## Table of band gap and electron affinity for films with (11-20) faces

This table collects our HSEsol results for the band gap and electron affinity of 17 films with (11-20) faces. We run all calculations in VASP. A relaxation with PBE provides the crystal structures for these calculations.

```
crystal,crystal structure,film,band gap (eV),electron affinity (eV)
CsNaF2(11-20),R-3m,5.7 Å,5.60,0.955
NaYbS2(11-20),R-3m,3.9 Å,4.01,2.480
MgZnSeS(11-20),P3m1,4.1 Å,4.07,2.995
Si2Ge(11-20),P3m1,"5.9 Å, H-capped",2.14,3.122
SiGe(11-20),P-3m1,"7.9 Å, H-capped",2.05,3.148
AlIn2AsP2(11-20),P3m1,4.2 Å,2.59,3.414
GaInSb2(11-20),R3m,4.5 Å,1.59,3.719
BaSnF6(11-20),R-3,11.4 Å,7.19,3.799
HgCdSe2(11-20),P3m1,4.4 Å,2.51,3.831
AlB2P3(11-20),P3m1,3.4 Å,2.26,3.909
ZnSnAs2(11-20),P3m1,4.2 Å,1.93,3.917
Al2AsP(11-20),R3m,7.9 Å,1.91,4.124
GaAlAs2(11-20),R3m,10.2 Å,1.40,4.215
AlInSbP(11-20),P3m1,6.5 Å,1.37,4.231
GeTe(11-20),R3m,10.6 Å,0.97,4.271
Al2SbAs(11-20),P3m1,6.3 Å,1.18,4.405
CdS(11-20),NiAs type,15.3 Å,1.88,4.781
```

Crystals with a larger electron affinity mostly have a smaller band gap. The tendency does not hold for BaSnF6(11-20) and Si2Ge(11-20). Although BaSnF6(11-20) has the larger electron affinity of the two, 3.799 eV against 3.122 eV, its band gap of 7.19 eV is larger than the 2.14 eV of Si2Ge(11-20). The tendency fails for HgCdSe2(11-20) and SiGe(11-20) too. Here HgCdSe2(11-20) reaches the larger electron affinity (3.831 eV against 3.148 eV), and yet the band gap of HgCdSe2(11-20) is larger than that of SiGe(11-20), at 2.51 eV compared with 2.05 eV. BaSnF6(11-20) and HgCdSe2(11-20) have nearly the same electron affinity (3.799 eV and 3.831 eV), but clearly different values of band gap: 7.19 eV and 2.51 eV. The electron affinity is largest for CdS(11-20), at 4.781 eV, and smallest for CsNaF2(11-20), at 0.955 eV.